## Distance to the site's neighbours, change in volume per atom and gap between filled and empty levels computed for tin-doped crystals that contain oxygen

Here are 10 tin-doped crystals that contain oxygen with their distance to the site's neighbours, change in volume per atom and gap between filled and empty levels. The values were calculated with PBEsol, using GPAW.

```
crystal	crystal structure	defect	mean distance to neighbours (Å)	change in volume (%)	gap between filled and empty levels (eV)
LaFeSb2O6	R3	Sn-doped, cell of 30 atoms	2.426	-3.46	0.000
Al2CO	P-6m2	Sn-doped, cell of 32 atoms	2.168	5.93	0.000
LaYAl2O6	R32	Sn-doped, cell of 40 atoms	2.132	4.16	0.236
ScAlIn2O6	R3	Sn-doped, cell of 40 atoms	2.104	1.44	0.000
Pb3O4	P4_2/mbc	Sn-doped, cell of 28 atoms	2.092	-1.53	1.240
SrTiO3	I4/mcm	Sn-doped, cell of 40 atoms	2.029	1.41	2.043
BPO4	I-4	Sn-doped, cell of 30 atoms	1.938	5.51	0.000
SiO2	P4_32_12	Sn-doped, cell of 24 atoms	1.927	4.12	4.067
Si3GeO8	C2	Sn-doped, cell of 24 atoms	1.925	3.71	3.868
TiSi2O6	C222	Sn-doped, cell of 36 atoms	1.922	0.64	3.938
```

The distance to the site's neighbours is almost identical for Sn-doped BPO4 and Sn-doped TiSi2O6, at 1.938 Å and 1.922 Å. Their gap between filled and empty levels is not: 0.000 eV for Sn-doped BPO4 and 3.938 eV for Sn-doped TiSi2O6. The distance to the site's neighbours and the gap between filled and empty levels mostly move in opposite directions here, with a larger distance to the site's neighbours usually meaning a smaller gap between filled and empty levels. The tendency does not hold for Sn-doped LaYAl2O6 and Sn-doped BPO4. Although Sn-doped LaYAl2O6 has a larger distance to the site's neighbours (2.132 Å against 1.938 Å), its gap between filled and empty levels (0.236 eV) is larger than that of Sn-doped BPO4 (0.000 eV).